All the values in the table below come from calculations, not measurements: PBE in VASP was used to work out the volume per atom, refractive index and minimum direct gap of 10 crystals that contain nitrogen.

\begin{tabular}{lrrr}
\hline
crystal & volume per atom (Å³) & long-wavelength refractive index & minimum direct gap (eV) \\
\hline
ScAl2GaN4 (Cm) & 11.899 & 2.36 & 3.2 \\
ScBN2 (R3m) & 10.125 & 2.78 & 2.6 \\
Si3Ge3N8 (R3) & 10.651 & 2.28 & 2.9 \\
Mg4HfN4 (P-43m) & 13.241 & 2.36 & 2.6 \\
MgGeN2 (Pna2\_1) & 12.063 & 2.24 & 2.6 \\
ZnSiN2 (P2\_1/c) & 11.152 & 2.22 & 3.2 \\
AlN (NiAs type) & 8.612 & 2.31 & 4.8 \\
Al7BN8 (Pm) & 10.049 & 2.16 & 3.9 \\
ZrSi4GeN8 (I-4) & 10.986 & 2.38 & 2.3 \\
Sc4InN5 (I4/m) & 11.840 & 3.16 & 1.5 \\
\hline
\end{tabular}

The highest refractive index in this table is that of Sc4InN5, 3.16, while the lowest is that of Al7BN8, 2.16. Broadly speaking, where the minimum direct gap is larger, the refractive index is lower.

Not every pair follows this. The refractive index of ScAl2GaN4 (2.36) is higher than that of MgGeN2 (2.24), even though ScAl2GaN4 has a larger minimum direct gap, 3.2 eV against 2.6 eV. The same thing happens with AlN and ZnSiN2. Although AlN has a larger minimum direct gap than ZnSiN2 (4.8 eV versus 3.2 eV), its refractive index is higher (2.31 versus 2.22).

With PBE, calculated volumes usually come out slightly too large, so the densities are slightly too low.